### Films with (010) faces: density of states near the Fermi level and work function

The following table holds calculated density of states near the Fermi level and work function for 10 films with (010) faces. We run all calculations with revPBE in GPAW 26.7.0. We relax the crystal structures with PBE before these calculations.

| crystal | crystal structure | film | DOS within 0.2 eV of the Fermi level (states/eV per atom) | work function (eV) |
|---|---|---|---|---|
| Zn2CrTe3(010) | Imm2 | 19.8 Å | 0.45 | 4.745 |
| VPt2(010) | Immm | 9.6 Å | 1.20 | 4.636 |
| TiTa3(010) | Cmmm | 9.3 Å | 1.77 | 4.562 |
| NbIrGe(010) | Pnma | 5.9 Å | 0.82 | 4.498 |
| YCoC2(010) | Amm2 | 11.3 Å | 0.39 | 3.991 |
| VSi(010) | Amm2 | 9.0 Å | 0.64 | 3.957 |
| TiAlAs(010) | Fdd2 | 6.7 Å | 0.89 | 3.850 |
| TiMoGe2(010) | P-6m2 | 9.1 Å | 0.87 | 3.838 |
| HfTiSi2(010) | P2_1/m | 5.6 Å | 0.50 | 3.825 |
| TiSi(010) | Cmmm | 12.5 Å | 0.68 | 3.431 |

For work function, the values run between 3.431 eV for TiSi(010) and 4.745 eV for Zn2CrTe3(010). We find no clear link between density of states near the Fermi level and work function in these data.